# The work function, mean nearest-neighbour distance and density of states near the Fermi level of films with (100) faces

The table lists 10 films with (100) faces with their work function, mean nearest-neighbour distance and density of states near the Fermi level. All values were calculated with PBE in CP2K.

| crystal | crystal structure | film | work function (eV) | mean nearest-neighbour distance (Å) | DOS within 0.2 eV of the Fermi level (states/eV per atom) |
|---|---|---|---|---|---|
| NbW(100) | – | 10 Å, Nb at the surface | 3.8 | 2.714 | 1.22 |
| TaV(100) | Cmmm | 8.0 Å | 3.6 | 2.608 | 1.13 |
| Nb2ReMo2(100) | – | 13 Å, Re at the surface | 4.6 | 2.632 | 0.74 |
| WGe2(100) | I4/mmm | 10.0 Å | 4.7 | 2.671 | 0.59 |
| LaIr2As2(100) | P4/nmm | 8.7 Å | 4.0 | 2.601 | 0.55 |
| TiWO4(100) | Cmmm | 13.3 Å | 4.8 | 1.922 | 0.53 |
| TiNbNi2Si4(100) | – | 8 Å, Nb at the surface | 4.5 | 2.402 | 0.52 |
| Pt2Si(100) | I4/mmm | 11.9 Å | 5.3 | 2.467 | 0.41 |
| PdPtSi(100) | I-4m2 | 10.1 Å | 5.0 | 2.449 | 0.38 |
| NiAs2(100) | Pnnm | 11.7 Å | 4.7 | 2.334 | 0.36 |

As a tendency, the density of states near the Fermi level is higher in crystals whose mean nearest-neighbour distance is larger. PdPtSi(100) and TiWO4(100) break the tendency. With 2.449 Å, PdPtSi(100) has a larger mean nearest-neighbour distance than TiWO4(100), which has 1.922 Å. Yet the density of states near the Fermi level of PdPtSi(100), 0.38 states/eV per atom, is lower than that of TiWO4(100), 0.53 states/eV per atom. The density of states near the Fermi level ranges from 0.36 states/eV per atom for NiAs2(100) to 1.22 states/eV per atom for NbW(100).